## Table of formation energy, minimum direct gap and shear modulus for crystals of space group C2/m

The table below lists the formation energy, minimum direct gap and shear modulus of 13 crystals of space group C2/m, calculated with PBEsol in the unnamed plane-wave code.

| crystal | formation energy (eV/atom) | minimum direct gap (eV) | shear modulus (GPa) |
|---|---|---|---|
| BaW2Se6 | −0.614 | 0.442 | 14.8 |
| Y6AlInN8 | −1.449 | 0.830 | 101.2 |
| AlGa2Au3O6 | −1.455 | 0.503 | 64.1 |
| Y3Sc2InN6 | −1.520 | 0.643 | 118.5 |
| ScIn2Cu3O6 | −1.552 | 1.113 | 37.7 |
| ZnSnO3 | −1.592 | 0.860 | 47.2 |
| AlGa2Cu3O6 | −1.618 | 1.335 | 68.8 |
| Mg2V2O7 | −2.592 | 2.686 | 43.3 |
| LaGaO3 | −2.675 | 2.904 | 46.3 |
| Al4SnO8 | −2.739 | 3.594 | 87.3 |
| NbAlO4 | −2.899 | 3.836 | 77.8 |
| SrCa4O5 | −2.979 | 3.710 | 73.7 |
| ThZr2O6 | −3.593 | 4.627 | 56.3 |

No clear relation between shear modulus and minimum direct gap can be seen in this table. A similar shear modulus does not imply a similar minimum direct gap. For ZnSnO3 and LaGaO3, the shear modulus is 47.2 GPa and 46.3 GPa, respectively, while the minimum direct gap is 0.860 eV and 2.904 eV. A comparison of group means shows that the 3 crystals that contain indium average 85.8 GPa in shear modulus, and the others 58.0 GPa.